Maximum zone-centre phonon frequency without LO shift, mean nearest-neighbour distance and minimum optical phonon frequency of crystals of space group P-6m2

This table covers 19 crystals of space group P-6m2. For each, it gives the maximum zone-centre phonon frequency without LO shift, mean nearest-neighbour distance and minimum optical phonon frequency, calculated with SevenNet-0+D3(BJ) in SevenNet 0.13.0.

| crystal | max. phonon at Γ, no LO shift (cm⁻¹) | mean nearest-neighbour distance (Å) | min. optical phonon at Γ (cm⁻¹) |
|---|---|---|---|
| SiCO4 | 1271.86 | 1.43 | -234 |
| CdAgHCO3 | 1922.22 | 1.63 | -133 |
| TiSiO4 | 1192.23 | 1.67 | -57 |
| CsCdCO3F | 1422.76 | 1.85 | -238 |
| AlGaIn2O6 | 691.49 | 1.97 | 83 |
| Al2GaInO6 | 834.44 | 1.98 | -223 |
| Al2CO | 758.75 | 1.99 | 278 |
| Sc2GaInO6 | 696.30 | 2.04 | -127 |
| Y2GaInO6 | 681.81 | 2.07 | 65 |
| Lu4P2O3 | 567.52 | 2.35 | -106 |
| WMoS4 | 417.85 | 2.41 | 28 |
| Y4P2O3 | 547.71 | 2.43 | -139 |
| GaSe | 285.10 | 2.46 | 18 |
| MoSeS | 436.06 | 2.47 | 20 |
| GaInSeS | 278.19 | 2.52 | 18 |
| InS | 305.08 | 2.53 | 21 |
| ScNbAs2 | 239.00 | 2.62 | 76 |
| WMoTe2Se2 | 339.11 | 2.63 | 18 |
| InSe | 235.21 | 2.66 | 11 |

- In most cases, a higher maximum zone-centre phonon frequency without LO shift goes with a smaller mean nearest-neighbour distance.
- WMoTe2Se2 and GaInSeS go against this trend. The maximum zone-centre phonon frequency without LO shift of WMoTe2Se2 is higher (339.11 cm⁻¹ against 278.19 cm⁻¹). Yet its mean nearest-neighbour distance is larger: 2.63 Å against 2.52 Å.
- Al2CO and AlGaIn2O6 also break the trend. Al2CO has the higher maximum zone-centre phonon frequency without LO shift (758.75 cm⁻¹ vs. 691.49 cm⁻¹), yet its mean nearest-neighbour distance is larger than that of AlGaIn2O6 (1.99 Å vs. 1.97 Å).
- On average, the maximum zone-centre phonon frequency without LO shift is 1343.90 cm⁻¹ for the 4 crystals that contain carbon. For the rest, it is 516.47 cm⁻¹.
- For maximum zone-centre phonon frequency without LO shift, CdAgHCO3 stands at the top with 1922.22 cm⁻¹. InSe stands at the bottom with 235.21 cm⁻¹.

Imaginary phonon frequencies appear in the table as negative numbers. Their presence means that this form of the structure is not stable. Calculations of this kind cannot confirm that each crystal can be made. Some of them exist only on paper.